The table below lists the band gap and volume per atom of 10 crystals of space group P1, as calculated with rev-vdW-DF2 in VASP.

| crystal | band gap (eV) | volume per atom (Å³) |
|---|---|---|
| H2SeO3 | 4.18 | 10.94 |
| SnPb2O4 | 1.91 | 18.15 |
| P8TeSe11 | 1.27 | 24.92 |
| Si2Sb2TeS5 | 0.87 | 24.93 |
| Re2S4Cl5 | 0.55 | 25.62 |
| Si4TeS7 | 1.90 | 25.85 |
| In4Se3S | 0.66 | 26.01 |
| Sn8Se7S | 0.47 | 26.81 |
| SiSbTe2S | 0.53 | 29.52 |
| Si2Te3S | 0.53 | 32.11 |

Of all the crystals listed, Si2Te3S has the largest volume per atom (32.11 Å³) and H2SeO3 the smallest (10.94 Å³). On the whole, the volume per atom is smaller where the band gap is larger, though the tendency is not without exceptions. Compare Si4TeS7 with Si2Sb2TeS5. The band gap of Si4TeS7 is 1.90 eV, that of Si2Sb2TeS5 0.87 eV, and yet the volume per atom of Si4TeS7 (25.85 Å³) is larger than that of Si2Sb2TeS5 (24.93 Å³). Averaged over the 7 crystals that contain sulfur, the volume per atom is 27.26 Å³. Over the remaining crystals it is 18.00 Å³.